None of the numbers below were measured. The band gap and lattice parameter c of these 8 crystals of space group P4/mmm that contain nitrogen were calculated with r2SCAN+rVV10 in VASP. The average atomic mass comes from the chemical formula rather than from the calculations.

| crystal | mean atomic mass (u) | band gap (eV) | c (Å) |
|---|---|---|---|
| HfGeN2 | 70 | 0.000 | 4.57 |
| MgScNO | 25 | 1.255 | 4.36 |
| LuMgNO | 57 | 1.272 | 4.46 |
| HfSiN2 | 59 | 0.000 | 4.48 |
| GaInN2 | 53 | 0.000 | 4.46 |
| InAlN2 | 42 | 1.893 | 4.40 |
| HfTiN2 | 64 | 0.000 | 4.39 |
| ZrHfN2 | 74 | 0.000 | 4.55 |

Crystals with a larger lattice parameter c tend to have a higher mean atomic mass as well, though not in every case. Compare GaInN2 with HfTiN2. GaInN2 has a larger lattice parameter c, 4.46 Å against 4.39 Å, and still its mean atomic mass, at 53 u, is lower than that of HfTiN2, at 64 u.